Table of density, formation energy and volume per atom for crystals of space group R-3m

Here are 12 crystals of space group R-3m with their density, formation energy and volume per atom. The values come from SevenNet-l3i5 calculations run in SevenNet 0.13.0.

\begin{tabular}{lrrr}
\hline
crystal & density (g/cm³) & formation energy (eV/atom) & volume per atom (Å³) \\
\hline
BaPbF4 & 6.04 & -3.1748 & 19.3 \\
Sc3AlN4 & 4.21 & -1.7187 & 10.8 \\
Cs2LiInCl6 & 3.35 & -1.6983 & 29.8 \\
Cs4NbInBr12 & 3.85 & -1.4298 & 40.7 \\
InAuO2 & 9.25 & -0.9891 & 15.4 \\
CaCN2 & 2.24 & -0.9584 & 14.9 \\
TiPt & 12.90 & -0.6704 & 15.6 \\
ZrZn2AuPd4 & 10.77 & -0.5343 & 16.3 \\
AlAgTe2 & 6.39 & -0.2093 & 25.3 \\
W3Mo2 & 15.32 & -0.0241 & 16.1 \\
NiIr & 16.16 & 0.0159 & 12.9 \\
ZrHf & 9.75 & 0.0178 & 23.0 \\
\hline
\end{tabular}

Of all the crystals here, CaCN2 has the lowest density, 2.24 g/cm³, and NiIr the highest, 16.16 g/cm³. As a rule, though with exceptions, the density is higher where the formation energy is higher. This does not hold for CaCN2 and BaPbF4, though: the formation energy of CaCN2 is higher (−0.9584 eV/atom compared with −3.1748 eV/atom), yet its density is lower than that of BaPbF4 (2.24 g/cm³ compared with 6.04 g/cm³).